# Formation energy, minimum direct gap and mean nearest-neighbour distance across crystals of four elements

For each of 15 crystals of four elements, we calculated the formation energy, minimum direct gap and mean nearest-neighbour distance with PBEsol, using VASP.

```
crystal            formation energy (eV/atom)  minimum direct gap (eV)  mean nearest-neighbour distance (Å)
Pb7Te3Se3S (Cm)                        -0.447                    0.280                               3.0344
LiHfAlPd (F-43m)                       -0.623                    1.328                               2.7094
CsNa2CuSe2 (P4mm)                      -0.512                    0.446                               2.6814
CsGeI2F (Pm)                           -1.462                    0.905                               2.6618
NaAsIN (R3m)                           -0.034                    1.069                               2.5066
TaPb2BiO6 (Fm-3m)                      -1.685                    0.801                               2.2115
K3TaNb2O9 (Cmmm)                       -2.681                    1.975                               2.1568
Ca3ZrSn2O9 (Cmmm)                      -2.556                    2.869                               2.1281
Ba2ZrTiO6 (Amm2)                       -3.304                    3.049                               2.1256
Ca2ZrPtO6 (C2/m)                       -2.523                    1.488                               2.1004
LaAlBi2O6 (R3)                         -2.191                    2.817                               2.0720
Li6SbAsO8 (P2)                         -1.929                    3.286                               1.9382
HfSi3PbO9 (P-6c2)                      -2.829                    3.869                               1.7323
VInSi2O8 (I-4m2)                       -2.252                    1.211                               1.7025
Li2TeH2O (Pm)                          -0.952                    0.726                               1.5787
```

On the whole, the larger the minimum direct gap, the lower the formation energy. The trend has exceptions. Li6SbAsO8 has a larger minimum direct gap than K3TaNb2O9 (3.286 eV against 1.975 eV), yet its formation energy, -1.929 eV/atom, is higher than that of K3TaNb2O9, -2.681 eV/atom.